We calculated basal-plane lattice thermal conductivity at 300 K, maximum zone-centre phonon frequency without LO shift and formation energy for 6 crystals that contain phosphorus with PET-OMat-S. UPET was used for all runs. The results are listed below.

| crystal | basal-plane lattice thermal conductivity at 300 K (W/(m K)) | max. phonon at Γ, no LO shift (cm⁻¹) | formation energy (eV/atom) |
|---|---|---|---|
| GaInBP3 (P3m1) | 6.96 | 711 | -0.030 |
| CsCd4P3 (P4/mmm) | 1.11 | 248 | -0.199 |
| GaInP2 (P3m1) | 41.27 | 340 | -0.289 |
| Al3SbP2 (P3m1) | 29.48 | 417 | -0.394 |
| Al7As6P (R3m) | 52.10 | 429 | -0.497 |
| GaAlP2 (P-4m2) | 47.70 | 424 | -0.525 |

- GaInBP3 and GaAlP2 mark the two ends of the formation energy range. The value is -0.030 eV/atom for GaInBP3 and -0.525 eV/atom for GaAlP2.
- A higher basal-plane lattice thermal conductivity at 300 K tends to go with a lower formation energy. This is a tendency, not a strict rule.
- An exception: GaInBP3 has a higher basal-plane lattice thermal conductivity at 300 K than CsCd4P3 (6.96 W/(m K) against 1.11 W/(m K)), yet its formation energy of -0.030 eV/atom is higher than the -0.199 eV/atom of CsCd4P3.
- Of the crystals listed, 3 contain aluminium. Their mean formation energy is -0.472 eV/atom, against -0.173 eV/atom for the others.